Mean nearest-neighbour distance, net spin moment per atom and degree of spin polarisation near the Fermi level of crystals that contain lead

This section treats 8 crystals that contain lead. The table gives their mean nearest-neighbour distance, net spin moment per atom and degree of spin polarisation near the Fermi level, each computed with PBEsol in VASP 6.6.1.

| crystal | structure | mean nearest-neighbour distance (Å) | net moment per atom (μB) | degree of spin polarisation (%) |
|---|---|---|---|---|
| SmFe2Pb2 | I4/mmm | 2.77 | 2.134 | 71.73 |
| Fe4Si3Pb | R3 | 2.33 | 0.514 | 74.57 |
| VPbSeO2 | P4/mmm | 2.23 | 0.213 | 78.95 |
| TiTaPb2O6 | P4/mmm | 2.13 | 0.055 | 16.06 |
| SrRu2PbO6 | Fm-3m | 2.12 | 0.338 | 14.93 |
| NdV2PbO5 | P4/mmm | 2.08 | 0.495 | 58.35 |
| RuPbSO3 | Amm2 | 2.05 | 0.191 | 6.41 |
| VPb2AsO6 | Pmm2 | 1.94 | 0.039 | 70.96 |

Among these crystals, SmFe2Pb2 has the largest net spin moment per atom, 2.134 μB, and VPb2AsO6 the smallest, 0.039 μB. The table shows a general tendency for the net spin moment per atom to rise as the mean nearest-neighbour distance rises. VPbSeO2 and NdV2PbO5 depart from the trend. With a mean nearest-neighbour distance of 2.23 Å, VPbSeO2 exceeds NdV2PbO5 (2.08 Å), yet the net spin moment per atom of VPbSeO2, 0.213 μB, is smaller than that of NdV2PbO5, 0.495 μB. Whether every crystal considered here can be made lies beyond what such calculations show. A few exist only on paper.